Here are the minimum optical phonon frequency, maximum zone-centre phonon frequency without LO shift and minimum direct gap I calculated for 8 crystals that contain carbon, using r2SCAN as implemented in the unnamed plane-wave code. Unlike the other columns, the mean atomic mass was not calculated but simply taken from the formula.

| crystal | min. optical phonon at Γ (cm⁻¹) | max. phonon at Γ, no LO shift (cm⁻¹) | minimum direct gap (eV) | mean atomic mass (u) |
|---|---|---|---|---|
| SnC (P3m1) | 68 | 659.66 | 1.046 | 65.36 |
| BaC2 (C2/m) | 42 | 1898.71 | 2.543 | 53.78 |
| RbSeCF3 (P2_1/c) | 20 | 1062.84 | 4.329 | 38.91 |
| SrC2 (C2/m) | 63 | 1920.12 | 3.023 | 37.21 |
| HfSi7C8 (Pm) | 98 | 901.25 | 2.274 | 29.45 |
| TiSiC2 (P6_3mc) | 106 | 815.98 | 1.207 | 24.99 |
| Al4C3 (R-3m) | 179 | 883.42 | 2.401 | 20.57 |
| CO2 (P2_1/c) | −214 | 1422.05 | 7.080 | 14.67 |

The minimum direct gap follows the maximum zone-centre phonon frequency without LO shift fairly well, in the sense that crystals whose maximum zone-centre phonon frequency without LO shift is higher mostly have a larger minimum direct gap too. An example that does not follow the pattern is BaC2, whose maximum zone-centre phonon frequency without LO shift of 1898.71 cm⁻¹ exceeds the 1062.84 cm⁻¹ of RbSeCF3, while the minimum direct gap of BaC2 (2.543 eV) is smaller than that of RbSeCF3 (4.329 eV). CO2 comes out with the largest minimum direct gap in the table (7.080 eV), and SnC with the smallest minimum direct gap (1.046 eV). Negative values in the phonon table are imaginary frequencies rather than real ones. Wherever they turn up, the structure cannot be stable in this form.